### Computed surface energy, work function, mean nearest-neighbour distance and density of states near the Fermi level of films with (110) faces that contain cobalt

This memo covers 10 films with (110) faces that contain cobalt. For each one the table gives surface energy, work function, mean nearest-neighbour distance and density of states near the Fermi level, as calculated with PBEsol in GPAW.

\begin{tabular}{lrrrrrr}
\hline
crystal & crystal structure & film & surface energy (J/m²) & work function (eV) & mean nearest-neighbour distance (Å) & DOS within 0.2 eV of the Fermi level (states/eV per atom) \\
\hline
Nb3Co2Mo(110) & Fmm2 & 8.5 Å & 2.96 & 4.319 & 2.4735 & 1.155 \\
CrCo2Si(110) & Heusler & 7.9 Å & 2.44 & 4.855 & 2.3341 & 0.996 \\
MnFeCoPt(110) & P4mm & 8.0 Å & 2.32 & 4.898 & 2.4491 & 0.913 \\
TiCo(110) & CsCl type & 12.5 Å & 1.99 & 4.194 & 2.4865 & 0.894 \\
CoPtSiGe(110) & P4mm & 4.6 Å & 1.07 & 5.045 & 2.3298 & 0.839 \\
Fe3Co2Ni(110) & P4/mmm & 6.0 Å & 2.42 & 4.956 & 2.3816 & 0.792 \\
TiAlCoCu(110) & P4mm & 6.0 Å & 1.86 & 4.291 & 2.4325 & 0.629 \\
FeCo2Si(110) & Heusler & 7.8 Å & 2.20 & 4.951 & 2.3633 & 0.619 \\
Al2CoCu(110) & P4/mmm & 8.0 Å & 1.79 & 4.791 & 2.4368 & 0.554 \\
AlCo(110) & CsCl type & 12.0 Å & 2.40 & 4.970 & 2.4220 & 0.518 \\
\hline
\end{tabular}

CoPtSiGe(110) comes out on top for work function with 5.045 eV, while TiCo(110) sits at the bottom with 4.194 eV. In most cases a larger work function goes along with a smaller mean nearest-neighbour distance.

Compare AlCo(110) with CrCo2Si(110): AlCo(110) has the larger work function, 4.970 eV against 4.855 eV, and still its mean nearest-neighbour distance is larger, 2.4220 Å against 2.3341 Å. Averaged over the 3 crystals that contain silicon, the work function is 4.950 eV. The others average 4.631 eV.